# Mean nearest-neighbour distance and density for crystals of space group Amm2: calculated values

The table below lists mean nearest-neighbour distance and density for 14 crystals of space group Amm2, all calculated with MACE-MPA-0 in MACE 0.3.16.

| crystal | mean nearest-neighbour distance (Å) | density (g/cm³) |
|---|---|---|
| Al5Ni | 2.64 | 3.592 |
| Ti3Al8Mo | 2.70 | 4.043 |
| CrMoTeO9 | 1.86 | 4.205 |
| Zr3TiO8 | 2.01 | 5.429 |
| YGa3N4 | 2.00 | 5.495 |
| GaInTeSe | 2.72 | 5.505 |
| NaInCu2O4 | 1.97 | 5.633 |
| Ga3InAsN3 | 2.04 | 5.991 |
| Al3NiCuRh | 2.47 | 6.368 |
| CoNi2B3 | 1.94 | 7.316 |
| GaCu4Ag2Sn | 2.63 | 8.979 |
| Ni2Cu3AgSn2 | 2.63 | 9.206 |
| WMoSi2Ge2 | 2.62 | 9.242 |
| ZrNbW2N2 | 2.12 | 11.703 |

For the mean nearest-neighbour distance, the extremes are GaInTeSe (2.72 Å) and CrMoTeO9 (1.86 Å). The density and the mean nearest-neighbour distance appear to vary independently across this table. The density hardly separates YGa3N4 (5.495 g/cm³) from GaInTeSe (5.505 g/cm³), while the mean nearest-neighbour distance does: 2.00 Å for YGa3N4, 2.72 Å for GaInTeSe.